### Point defects in crystals that contain iridium: outward shift of the neighbours and density of states near the Fermi level

This covers 11 point defects in crystals that contain iridium. For each one the table gives outward shift of the neighbours and density of states near the Fermi level, calculated with r2SCAN in VASP.

| crystal | crystal structure | defect | mean outward shift of neighbours (Å) | DOS within 0.4 eV of the Fermi level (states/eV per atom) |
|---|---|---|---|---|
| IrO2 | P4_2/mnm | O vacancy, cell of 23 atoms | -0.13 | 0.48 |
| SrIr2 | cubic Laves | Ir vacancy, cell of 23 atoms | 0.09 | 0.84 |
| IrWO6 | P4/mmm | W-on-Ir antisite, cell of 32 atoms | 0.00 | 0.37 |
| V3Ir | Pm-3n | V vacancy, cell of 31 atoms | -0.02 | 0.77 |
| IrRuO4 | P-42_1m | Ru-on-Ir antisite, cell of 24 atoms | -0.01 | 0.47 |
| Ir2P | antifluorite | Ir vacancy, cell of 23 atoms | 0.01 | 0.39 |
| AlIr3 | Cu3Au type | Al-on-Ir antisite, cell of 32 atoms | 0.00 | 0.88 |
| TaIr3 | Cu3Au type | Ir vacancy, cell of 31 atoms | -0.03 | 0.44 |
| IrRe3 | I4/mmm | Ir-on-Re antisite (site 1 of 2), cell of 32 atoms | 0.00 | 0.74 |
| YIr2 | cubic Laves | Y vacancy, cell of 23 atoms | -0.05 | 0.74 |
| CuIr | P4/mmm | Cu vacancy, cell of 31 atoms | -0.04 | 1.35 |

The largest outward shift of the neighbours in the table belongs to the Ir vacancy in SrIr2 (0.09 Å). The smallest belongs to the O vacancy in IrO2 (-0.13 Å). I looked for a relation between outward shift of the neighbours and density of states near the Fermi level. In this table there isn't a clear one.